We start with 10 crystals of four elements. Their density of states near the Fermi level and density were calculated with PBE+D3(BJ) in VASP 6.6.1, and the table shows the results.

```
crystal             DOS within 0.2 eV of the Fermi level (states/eV per atom)  density (g/cm³)
VWAs2Cl2 (P-6m2)                                                          0.6            7.258
ZrHfSnTe6 (P3m1)                                                          0.3            7.200
FeRuTeC (Pmn2_1)                                                          0.9            7.902
NbMoTe2Se2 (P-6m2)                                                        0.8            7.442
Al2In2Te3Se3 (Pm)                                                         0.1            5.566
Cd2Sn2TeS3 (P3m1)                                                         0.1            4.851
HfSnP2I2 (Pm)                                                             0.3            6.151
TaSbAs2F2 (P-6m2)                                                         0.3            7.728
GaCuSb2Te5 (P3m1)                                                         0.3            6.955
ZnCuSn2O4 (I4mm)                                                          0.2            5.529
```

If you sort the table by density of states near the Fermi level, you will find that a higher density of states near the Fermi level generally means a higher density. One exception is worth pointing out: VWAs2Cl2 has a higher density of states near the Fermi level than TaSbAs2F2 (0.6 states/eV per atom against 0.3 states/eV per atom), but its density is lower, 7.258 g/cm³ compared with 7.728 g/cm³.